**Table of density, maximum zone-centre phonon frequency without LO shift and mean nearest-neighbour distance for crystals that contain selenium**

This table holds calculated values, not measured ones: the density, maximum zone-centre phonon frequency without LO shift and mean nearest-neighbour distance of 12 crystals that contain selenium, obtained with PET-OMat-S in UPET. Unlike the other columns, the mean atomic mass follows from the formula alone.

```
crystal              density (g/cm³)  mean atomic mass (u)  max. phonon at Γ, no LO shift (cm⁻¹)  mean nearest-neighbour distance (Å)
SrSe (rock salt)                 4.4                  83.3                                 126.6                                 3.15
Sn2Pb6Te5Se3 (Amm2)              7.4                 147.2                                 125.1                                 3.10
MgPb2Te2Se (I4mm)                6.9                 128.8                                 197.9                                 2.97
HgPb2Se3 (P-3m1)                 8.4                 142.0                                 147.2                                 2.94
ZnPb2TeSe2 (Immm)                7.6                 127.6                                 117.9                                 2.93
Ba2TaAlSe6 (P4/mmm)              5.9                  95.6                                 210.6                                 2.74
Zr4Se3S (Pm-3m)                  6.6                  79.2                                 212.8                                 2.71
ScHg2Se3F (P-6m2)                8.0                 100.3                                 272.1                                 2.70
Mg2SnSe2S (I4mm)                 4.3                  59.6                                 256.4                                 2.66
MgFeSe2 (Cm)                     3.9                  59.5                                 291.9                                 2.50
MgZn3Se4 (P3m1)                  4.6                  67.0                                 307.4                                 2.49
MgZn3SeS3 (P3m1)                 3.8                  49.4                                 351.1                                 2.38
```

Of all the crystals here, MgZn3SeS3 has the highest maximum zone-centre phonon frequency without LO shift (351.1 cm⁻¹), while ZnPb2TeSe2 has the lowest (117.9 cm⁻¹). On the whole, the mean nearest-neighbour distance is smaller where the maximum zone-centre phonon frequency without LO shift is higher, though not in every case. The tendency does not hold for SrSe and ZnPb2TeSe2. The maximum zone-centre phonon frequency without LO shift of SrSe is 126.6 cm⁻¹ and that of ZnPb2TeSe2 is 117.9 cm⁻¹, but the mean nearest-neighbour distance of SrSe, 3.15 Å, is larger than the 2.93 Å of ZnPb2TeSe2. Averaged over the 5 crystals that contain magnesium, the maximum zone-centre phonon frequency without LO shift is 280.9 cm⁻¹, compared with 173.2 cm⁻¹ for the remaining crystals.